## Crystals of space group R3m that contain phosphorus: density, lattice parameter a and formation energy

We report calculated density, lattice parameter a and formation energy for 10 crystals of space group R3m that contain phosphorus. Calculations used AM05 in SIESTA 5.4.2. The mean atomic mass is not a calculated quantity. It follows directly from the chemical formula.

```
crystal     density (g/cm³)   a (Å)  mean atomic mass (u)  formation energy (eV/atom)
VPO3                    3.5  5.4090                 25.98                      -1.728
NiPO3                   4.0  5.2628                 27.53                      -0.941
Al5AsP4                 2.6  3.9171                 33.37                      -0.502
Al2GaInP4               3.4  3.9503                 45.30                      -0.396
Ga5AsP4                 4.3  3.9071                 54.74                      -0.386
Ga4InAs2P3              4.7  4.0024                 63.65                      -0.328
GaInAsP                 4.9  4.1075                 72.61                      -0.266
In5AsP4                 4.8  4.2191                 77.29                      -0.213
Ga4SbAs2P3              4.5  3.9286                 64.34                      -0.160
In2SbP                  5.2  4.4133                 95.59                      -0.105
```

The data show a general trend of mean atomic mass rising with formation energy. For Ga4SbAs2P3 and GaInAsP the trend does not hold: Ga4SbAs2P3 has the higher formation energy (-0.160 eV/atom, -0.266 eV/atom for GaInAsP), and its mean atomic mass of 64.34 u is lower than the 72.61 u of GaInAsP. Mean formation energy: -0.309 eV/atom for the 6 crystals that contain arsenic, -0.792 eV/atom for the rest.